Crystals of space group R-3m and their calculated lattice parameter a and minimum direct gap

For 6 crystals of space group R-3m, the table gives the lattice parameter a and minimum direct gap as obtained from revPBE+D3(BJ) calculations carried out with Quantum ESPRESSO 7.5. No calculation enters the mean atomic mass. It follows from the formula of each crystal.

| crystal | a (Å) | minimum direct gap (eV) | mean atomic mass (u) |
|---|---|---|---|
| InAgO2 | 3.284 | 1.06 | 64 |
| NaTlO2 | 3.385 | 0.87 | 65 |
| Bi2Se3 | 4.120 | 0.15 | 131 |
| Bi2Te3 | 4.353 | 0.25 | 160 |
| InCuO2 | 3.297 | 0.80 | 53 |
| MgZnO2 | 3.002 | 2.39 | 30 |

As a rule, though not always, a crystal with a larger lattice parameter a also has a higher mean atomic mass. InCuO2 and InAgO2 show that the rule can fail. The lattice parameter a is larger for InCuO2 (3.297 Å) than for InAgO2 (3.284 Å), whereas the mean atomic mass is lower for InCuO2 (53 u) than for InAgO2 (64 u). Of the crystals listed, Bi2Te3 has the largest lattice parameter a, 4.353 Å, and MgZnO2 the smallest, 3.002 Å.